Below are work function, mean nearest-neighbour distance and band gap for 10 films that contain gallium, as obtained from calculations with PBEsol in the unnamed plane-wave code.

| crystal | crystal structure | film | work function (eV) | mean nearest-neighbour distance (Å) | band gap (eV) |
|---|---|---|---|---|---|
| SrZnGaPt(11-20) | R3m | 4.4 Å | 2.9 | 2.63 | 0.00 |
| Ga3Pt2(0001) | P-3m1 | 5.3 Å | 4.6 | 2.58 | 0.00 |
| Ti6Al5Ga(001) | C2/m | 11.8 Å | 4.1 | 2.76 | 0.00 |
| Al2GaNi3Cu3(110) | – | 12 Å, Ga at the surface | 4.9 | 2.42 | 0.00 |
| CaGa2(10-10) | – | 8 Å, Ga at the surface | 4.5 | 2.81 | 0.00 |
| Y3Ga3Au2Pt4(10-10) | – | 11 Å, Au at the surface | 3.7 | 2.68 | 0.00 |
| Ga3Ir(100) | P4_2/mnm | 6.5 Å | 4.3 | 2.43 | 0.00 |
| GaIn3Te4(010) | P-1 | 7.0 Å | 4.4 | 2.94 | 0.00 |
| Zr2Ga(101) | I4/mcm | 6.3 Å | 3.7 | 2.75 | 0.00 |
| GaInSb2(010) | Cm | 11.3 Å | 4.4 | 2.88 | 0.00 |

Mean nearest-neighbour distance and work function show no consistent connection in these data. The largest mean nearest-neighbour distance in the table belongs to GaIn3Te4(010) (2.94 Å), the smallest to Al2GaNi3Cu3(110) (2.42 Å).